# The band gaps of crystals of space group I4_1/amd that contain oxygen

The values in the table below are the band gaps of 7 crystals of space group I4_1/amd that contain oxygen, calculated with PBEsol using Quantum ESPRESSO. The crystal structures themselves had been relaxed beforehand with PBE. The mean atomic mass in the table is not a result of the calculations but follows directly from the formula.

```
crystal,band gap (eV),mean atomic mass (u)
LiTiO2,0.00,21.7
LiVO2,0.00,22.5
LiNiO2,0.00,24.4
TiO2,2.07,26.6
LaNO4,3.37,36.2
SnO2,1.21,50.2
HfSnO4,2.36,60.2
```

The mean atomic mass follows the band gap fairly well, in the sense that crystals whose band gap is larger mostly have a higher mean atomic mass too. TiO2 and SnO2 go against the trend. With a band gap of 2.07 eV, TiO2 lies above SnO2 at 1.21 eV, while its mean atomic mass is lower, at 26.6 u against 50.2 u. The mean band gap is 0.00 eV for the 3 crystals that contain lithium and 2.25 eV for all the others.